Calculated density and volume per atom of crystals of space group Amm2

We calculate the density and volume per atom of 13 crystals of space group Amm2 with EAM in LAMMPS, and the table below gives the results.

| crystal | density (g/cm³) | volume per atom (Å³) |
|---|---|---|
| FeCo | 8.39 | 11.358 |
| Fe3Co5 | 8.55 | 11.216 |
| Co4NiPd3 | 10.01 | 12.720 |
| Fe3CoAuPd | 11.27 | 13.007 |
| Fe4CoNiPt2 | 12.95 | 11.719 |
| CuAu | 14.29 | 15.133 |
| Fe3Ni5Pt4 | 14.35 | 11.967 |
| AgAu2Pd2Pt | 15.92 | 15.811 |
| CuAg6Pt7 | 15.98 | 15.411 |
| FeNi2W7 | 16.33 | 14.848 |
| Fe3Ni5Pt8 | 16.54 | 12.685 |
| AgAu2PdPt2 | 17.44 | 15.840 |
| TaW | 18.04 | 16.792 |

The volume per atom is largest for TaW, at 16.792 Å³, and smallest for Fe3Co5, at 11.216 Å³. Crystals with a higher density mostly have a larger volume per atom as well.

Fe3Ni5Pt8 and CuAu go against this tendency. The density of Fe3Ni5Pt8 is higher (16.54 g/cm³ against 14.29 g/cm³), yet its volume per atom is smaller (12.685 Å³ against 15.133 Å³). The density in g/cm³ is 1.6605 times the mean atomic mass in u divided by the volume per atom in Å³.